Calculations with PBE+U, run in VASP 6.6.1, supply the net spin moment per atom, band gap on the k-point mesh, formation energy and volume per atom of the 10 crystals of four elements in the table. Gaps under 0.1 eV are given as zero.

| crystal | net moment per atom (μB) | gap on the k-point mesh (eV) | formation energy (eV/atom) | volume per atom (Å³) |
|---|---|---|---|---|
| CsRb2Fe3F9 (P6_3/mmc) | 0.000 | 3.61 | -2.78 | 16.3 |
| CrHg2OF5 (P3_1) | 0.333 | 1.28 | -2.00 | 15.1 |
| Ba3Ni2O5F2 (I4/mmm) | 0.167 | 0.00 | -2.48 | 15.1 |
| CaCrSnO5 (C2/c) | 0.250 | 0.60 | -2.31 | 13.6 |
| Na2NiRe2O7 (Cmcm) | 0.000 | 0.00 | -1.73 | 12.7 |
| Mg2FeMo2O8 (Cmce) | 0.154 | 1.42 | -2.21 | 12.3 |
| Mn7AgRh2O12 (C2) | 1.455 | 0.00 | -1.62 | 12.0 |
| Ta2VCrO8 (Cmmm) | 0.000 | 1.37 | -2.97 | 11.4 |
| NaVAlO4 (Imma) | 0.000 | 2.04 | -2.66 | 11.0 |
| Li3MgNi4O8 (R-3m) | 0.312 | 0.00 | -1.67 | 8.9 |

Crystals with a larger net spin moment per atom tend to have a higher formation energy as well. One exception involves Ba3Ni2O5F2 and Na2NiRe2O7. Although Ba3Ni2O5F2 has the larger net spin moment per atom, with 0.167 μB against 0.000 μB, its formation energy of -2.48 eV/atom is lower than that of Na2NiRe2O7, -1.73 eV/atom. Mn7AgRh2O12 has the highest formation energy in the table, -1.62 eV/atom, and Ta2VCrO8 the lowest, -2.97 eV/atom.